The volume per atom and density shown below were not measured but calculated, with PBEsol in GPAW 26.7.0, for 13 crystals of three elements.

| crystal | structure | volume per atom (Å³) | density (g/cm³) |
|---|---|---|---|
| Fe3NiP4 | Pm | 11.3 | 6.45 |
| Ti4Co7Si6 | Im-3m | 12.0 | 6.28 |
| ZrHf3C4 | Pm-3m | 12.4 | 11.29 |
| NbCo2Ag | Heusler | 13.2 | 9.99 |
| Pd3Pt5Mo4 | C2 | 14.7 | 15.75 |
| Ti3Al4Pt | Pm | 15.3 | 6.04 |
| ZrNbF6 | Fm-3m | 17.5 | 3.54 |
| Sc3BBi | Pm-3m | 19.8 | 5.94 |
| SrHBr | P4/nmm | 20.8 | 4.48 |
| AlIn2P3 | Imm2 | 23.5 | 4.11 |
| Sn3SeS2 | C2/m | 24.4 | 5.66 |
| Y4PTe3 | Pm-3m | 26.5 | 6.03 |
| NaLaSe2 | R-3m | 27.7 | 4.79 |

Of all the crystals listed, Pd3Pt5Mo4 has the highest density (15.75 g/cm³) and ZrNbF6 the lowest (3.54 g/cm³). In most cases, the crystal with the larger volume per atom of a pair is also the one whose density is lower, so one property tends to fall as the other rises. The comparison of Y4PTe3 with ZrNbF6 goes against the trend. Although Y4PTe3 has the larger volume per atom of the two, 26.5 Å³ rather than 17.5 Å³, its density is higher: 6.03 g/cm³ against 3.54 g/cm³. The atoms of Y4PTe3 take up more room than those of ZrNbF6, yet Y4PTe3 is denser. The explanation lies in the mass: on average an atom of Y4PTe3 weighs 96 u, while for ZrNbF6 the figure is 37 u, and since density is mean atomic mass over volume per atom, the heavier atoms win.